Comparing distance to the site's neighbours and change in volume per atom across point defects in crystals that contain phosphorus

The distance to the site's neighbours and change in volume per atom shown below were not measured but calculated, with LDA in CP2K, for 10 point defects in crystals that contain phosphorus.

```
crystal     crystal structure                                                              defect  mean distance to neighbours (Å)  change in volume (%)
B6AsP5                     Cm                                                            6.67% Si                           1.9955                 0.382
Ga3P2N                   P3m1                                           C-doped, cell of 24 atoms                           2.0492                −0.342
AlGaPN                   P3m1  Sn-doped, +2% biaxial strain in the (0001) plane, cell of 36 atoms                           2.0990                 1.054
AlIn3As2P2               Pmm2                                          Si-doped, cell of 32 atoms                           2.5249                 0.409
MoPI                   P6_3mc                                                            12.5% Se                           2.5284                −1.202
CdGeP2                  I-42d                                                            12.5% In                           2.5380                 1.023
Ga2AsP                     Cm                                                            16.7% Sn                           2.5733                 4.635
MoP                   WC type                                           K-doped, cell of 36 atoms                           2.5782                 2.529
In3As2P                 I-4m2                   16.7% Pb, −1.5% biaxial strain in the (001) plane                           2.7093                 2.560
In3AsP2                  P3m1                                          Sb-doped, cell of 24 atoms                           2.7297                 2.849
```

Of all the crystals listed, Sb-doped In3AsP2 has the largest distance to the site's neighbours (2.7297 Å) and B6AsP5 with 6.67% Si the smallest (1.9955 Å). The distance to the site's neighbours and the change in volume per atom generally go up together here: where the distance to the site's neighbours is larger, the change in volume per atom is usually larger too. The comparison of MoPI with 12.5% Se with B6AsP5 with 6.67% Si goes against the trend. Although MoPI with 12.5% Se has the larger distance to the site's neighbours of the two, 2.5284 Å rather than 1.9955 Å, its change in volume per atom is smaller: −1.202 % against 0.382 %. If we separate the crystals that contain indium from the others, we find a mean distance to the site's neighbours of 2.6546 Å for these 3 and 2.3374 Å for the remaining ones.